**Computed bulk modulus and mean nearest-neighbour distance for a set of crystals that contain mercury**

The table lists the bulk modulus and mean nearest-neighbour distance of 12 crystals that contain mercury, calculated with Stillinger-Weber in LAMMPS.

| crystal | structure | bulk modulus (GPa) | mean nearest-neighbour distance (Å) |
|---|---|---|---|
| ZnCd9Hg2S12 | Cm | 63 | 2.49 |
| Zn2CdHgSeS3 | Pm | 72 | 2.42 |
| Cd7HgSe8 | Cm | 53 | 2.62 |
| ZnCd3Hg4Te8 | Cm | 44 | 2.76 |
| Zn3HgTe3S | Pmm2 | 58 | 2.53 |
| Zn3HgTe4 | P-43m | 53 | 2.67 |
| Hg4TeSe2S | Cm | 52 | 2.61 |
| Cd2Hg3Te3Se2 | Imm2 | 46 | 2.70 |
| Cd3Hg2Se3S2 | R3m | 57 | 2.57 |
| ZnCd2Hg2S5 | Cm | 66 | 2.46 |
| CdHg2Te2Se | P3m1 | 45 | 2.71 |
| Zn2Hg6Te6SeS | R3m | 48 | 2.59 |

- The highest bulk modulus in the table belongs to Zn2CdHgSeS3 (72 GPa), the lowest to ZnCd3Hg4Te8 (44 GPa).
- The bulk modulus and the mean nearest-neighbour distance broadly move in opposite directions across the table.
- An exception is Zn3HgTe4. With a higher bulk modulus than Zn2Hg6Te6SeS (53 GPa and 48 GPa), it has the larger mean nearest-neighbour distance (2.67 Å and 2.59 Å).